## Lattice parameter a and density across crystals of space group C222 that contain sulfur

Logged here are 7 crystals of space group C222 that contain sulfur with their lattice parameter a and density, computed at the PET-OMat-S level using UPET. The mean atomic mass is not a calculated result. It follows directly from the formula.

| crystal | mean atomic mass (u) | a (Å) | density (g/cm³) |
|---|---|---|---|
| In3Ge2BiS8 | 68.2 | 7.7902 | 4.96 |
| MgZn4CdSe2S4 | 57.0 | 5.6532 | 4.16 |
| Hg5TeSe2S2 | 135.3 | 6.2399 | 7.39 |
| Ga3Ge2BiS8 | 58.6 | 7.5648 | 4.68 |
| Sc2GeSnSb2S8 | 55.8 | 7.7053 | 4.00 |
| Ge2BiSb3S8 | 69.7 | 7.8259 | 4.85 |
| Zr2HfTiS8 | 55.4 | 7.0772 | 3.93 |

Lattice parameter a and mean atomic mass do not appear to be connected in any clear way across these crystals. For lattice parameter a, the extremes are Ge2BiSb3S8 at 7.8259 Å and MgZn4CdSe2S4 at 5.6532 Å, the former being the largest and the latter the smallest in the set.